Tblite calculations with GFN1-xTB give the distance to the site's neighbours and change in volume per atom of the 13 point defects in crystals that contain gallium listed here.

| crystal | crystal structure | defect | mean distance to neighbours (Å) | change in volume (%) |
|---|---|---|---|---|
| AlGaIn2P4 | R3m | 25% Te | 2.831 | 8.686 |
| AlGa3AsP3 | Amm2 | Pb-doped, cell of 32 atoms | 2.765 | 2.430 |
| Al2Ga2InAs5 | R3m | 16.7% Sn | 2.684 | 0.632 |
| AlGaIn3P5 | R3m | Sb-doped, cell of 40 atoms | 2.616 | 0.492 |
| Ga3AlAs4 | P-42m | Ge-doped, −1.2% biaxial strain in the (001) plane, cell of 32 atoms | 2.578 | 0.905 |
| AlGa4As2P3 | Imm2 | 25% Ge | 2.543 | 1.283 |
| GaP | R3m | Zn-doped, +1.6% biaxial strain in the (111) plane, cell of 32 atoms | 2.505 | 0.269 |
| Ga5In2As2P5 | R3m | S-doped, cell of 42 atoms | 2.489 | 0.721 |
| AlGa2InP4 | P-42m | Ge-doped, cell of 32 atoms | 2.413 | 0.798 |
| GaAl3As4 | Amm2 | Si-doped, cell of 64 atoms | 2.366 | 0.256 |
| GaAs | I-4m2 | 6.25% Si, −2% biaxial strain in the (001) plane | 2.362 | 0.482 |
| Al5GaAs2P4 | P3m1 | Si-doped, cell of 48 atoms | 2.353 | 0.572 |
| Al3Ga4P7 | R3m | 8.33% Si | 2.288 | 0.277 |

AlGaIn2P4 with 25% Te has the largest change in volume per atom (8.686 %), Si-doped GaAl3As4 the smallest (0.256 %). Distance to the site's neighbours and change in volume per atom tend to increase together across the table. An exception is Sb-doped AlGaIn3P5: its distance to the site's neighbours is larger than that of Ge-doped AlGa2InP4 (2.616 Å against 2.413 Å), yet its change in volume per atom is smaller (0.492 % against 0.798 %).